The table below lists the net spin moment per atom and volume per atom of 6 crystals of three elements, all of which I calculated with r2SCAN+rVV10 in the unnamed code.

\begin{tabular}{lrr}
\hline
crystal & net moment per atom (μB) & volume per atom (Å³) \\
\hline
MnCr2S4 (spinel) & 1.571 & 18.355 \\
MnAg2Sn (Heusler) & 1.078 & 18.136 \\
VClO (Pmmn) & 0.667 & 16.328 \\
MnSb2F12 (P-1) & 0.333 & 13.259 \\
ZrVF6 (Fm-3m) & 0.000 & 16.704 \\
Zn2NiO3 (P-3m1) & 0.000 & 9.411 \\
\hline
\end{tabular}

A larger volume per atom mostly goes with a larger net spin moment per atom in this table. The net spin moment per atom of ZrVF6 is smaller than that of MnSb2F12 (0.000 μB against 0.333 μB), even though ZrVF6 has the larger volume per atom (16.704 Å³ against 13.259 Å³). No crystal here exceeds the volume per atom of MnCr2S4, which is 18.355 Å³, and none falls below that of Zn2NiO3, which is 9.411 Å³.